The mean nearest-neighbour distance, density and minimum direct gap shown here were obtained from PBE calculations in Quantum ESPRESSO for 14 crystals that contain boron. The column with the mean atomic mass was added from the formulas and was not an output of the calculations. PBE usually gives volumes slightly larger than measured ones, and therefore densities that are slightly too low.

```
crystal,mean nearest-neighbour distance (Å),density (g/cm³),minimum direct gap (eV),mean atomic mass (u)
AlBO3 (R-3c),1.50,3.49,6.0,17
BN (rock salt),1.75,3.83,5.8,12
AlB3N4 (P3m1),1.59,3.37,5.0,14
Sc2PbB2O7 (R32),1.61,3.49,4.3,36
ScAl3B2N6 (P3m1),1.75,3.29,3.1,19
Hg2B2O5 (P-1),1.51,5.59,2.8,56
Cd2B2O5 (P-1),1.57,4.92,2.5,36
BSbO4 (P3_121),1.55,4.50,2.4,33
B4C3 (R-3m),1.62,2.96,2.4,11
AgBS2 (I-42d),2.11,4.64,2.2,46
B2TeS2 (I4_1md),2.01,4.14,1.8,43
Y3Sc2BN6 (P3m1),2.27,5.17,1.0,38
B4SbP3 (P-43m),2.03,4.05,0.9,32
GaBAs2 (R3m),2.20,5.12,0.2,58
```

The largest mean nearest-neighbour distance in the table was found for Y3Sc2BN6, at 2.27 Å, while the smallest mean nearest-neighbour distance was that of AlBO3, at 1.50 Å. Crystals with a larger minimum direct gap tended to have a smaller mean nearest-neighbour distance. An exception to this was BN: its minimum direct gap (5.8 eV) was larger than that of BSbO4 (2.4 eV), but its mean nearest-neighbour distance (1.75 Å) was larger than that of BSbO4 (1.55 Å).